# Calculated effective electron mass and minimum direct gap of crystals of space group R3m

We used CP2K with PBE to calculate the effective electron mass and minimum direct gap of 12 crystals of space group R3m. The table shows the values. Before these calculations, the structures were relaxed with PBEsol. The column for mean atomic mass is derived from the formula alone.

```
crystal      electron mass (mₑ)  mean atomic mass (u)  minimum direct gap (eV)
Ca3AsPO8                    0.5                  27.2                    4.295
AlB4N5                      0.5                  14.0                    3.913
Ca2ZrTiO6                   1.1                  31.5                    2.918
AlGa4N5                     0.2                  37.6                    2.037
VAlC2                       0.7                  25.5                    1.483
Zn4CdSeS4                   0.1                  58.1                    1.447
Y2Al2Ga3N7                  0.4                  38.5                    1.331
Mg4Cd3Se3S4                 0.2                  57.1                    1.244
AlInCdO4                    0.2                  45.5                    1.158
Cd5SeS4                     0.1                  76.9                    0.789
Zn3CdHgS5                   0.1                  66.9                    0.763
Al4GaSbAs4                  0.4                  59.9                    0.724
```

The mean atomic mass tends to be lower in crystals whose minimum direct gap is larger. The tendency does not hold for Ca2ZrTiO6 and VAlC2. Although the minimum direct gap of Ca2ZrTiO6 is larger (2.918 eV against 1.483 eV), its mean atomic mass is higher (31.5 u against 25.5 u). Averaged over the 5 crystals that contain cadmium, the minimum direct gap is 1.080 eV. The other crystals average 2.386 eV. The minimum direct gap ranges from 0.724 eV for Al4GaSbAs4 to 4.295 eV for Ca3AsPO8.